## Bulk modulus, Debye temperature, shear modulus and density of crystals that contain gallium

The table lists the bulk modulus, Debye temperature, shear modulus and density of 9 crystals that contain gallium, all calculated with PET-MAD-S 1.6 in UPET.

```
crystal      structure  bulk modulus (GPa)  elastic Debye temperature (K)  shear modulus (GPa)  density (g/cm³)
VGaSb4S10           Cm                25.3                            214                 13.7              3.9
Ga2AsCl         Pmn2_1                29.8                            204                 13.0              3.9
Al3GaBi2SbP         Cm                52.6                            260                 30.3              5.3
Ga2InAs3         I-4m2                59.6                            288                 34.6              5.4
Al2GaIn4As7         C2                60.3                            279                 31.4              5.1
GaCuTeS             Cc                63.7                            275                 29.5              5.4
Ti2GaC            R-3m               139.0                            590                 99.0              5.4
GaInN2           P-4m2               160.5                            479                 77.3              6.6
Al3GaB2N6         P31m               250.0                            982                151.1              4.0
```

The shear modulus and the Debye temperature broadly go together: crystals whose shear modulus is higher mostly have a higher Debye temperature. A departure from this is found for Al3GaBi2SbP and GaCuTeS. Although the shear modulus of Al3GaBi2SbP is higher (30.3 GPa versus 29.5 GPa), its Debye temperature is lower (260 K versus 275 K).